**Calculated formation energy, density, band gap and lattice parameter a of crystals with the wurtzite structure**

We report the formation energy, density, band gap and lattice parameter a of 10 crystals with the wurtzite structure. Every value results from a calculation with WC in Quantum ESPRESSO 7.5.

| crystal | formation energy (eV/atom) | density (g/cm³) | band gap (eV) | a (Å) |
|---|---|---|---|---|
| MgSe | -1.23 | 3.3 | 2.49 | 4.224 |
| ZnTe | -0.38 | 5.7 | 1.25 | 4.283 |
| WN | -0.21 | 14.1 | 0.00 | 2.894 |
| BAs | -0.01 | 5.2 | 1.03 | 3.365 |
| WP | 0.07 | 11.2 | 0.00 | 3.008 |
| NbN | -0.90 | 6.9 | 0.00 | 3.161 |
| WC | 0.46 | 13.1 | 0.00 | 3.098 |
| AlSb | -0.13 | 4.2 | 0.94 | 4.340 |
| SiGe | 0.03 | 3.9 | 0.34 | 3.901 |
| WAs | 0.43 | 12.6 | 0.00 | 2.979 |

A higher density mostly goes with a smaller lattice parameter a in this set. The trend does not hold for ZnTe and SiGe. Although the density of ZnTe is higher (5.7 g/cm³ against 3.9 g/cm³), its lattice parameter a is larger (4.283 Å against 3.901 Å). The 4 crystals that contain tungsten have a mean lattice parameter a of 2.995 Å, and the remaining ones a mean lattice parameter a of 3.879 Å. With WC, band gaps typically come out smaller than in experiment.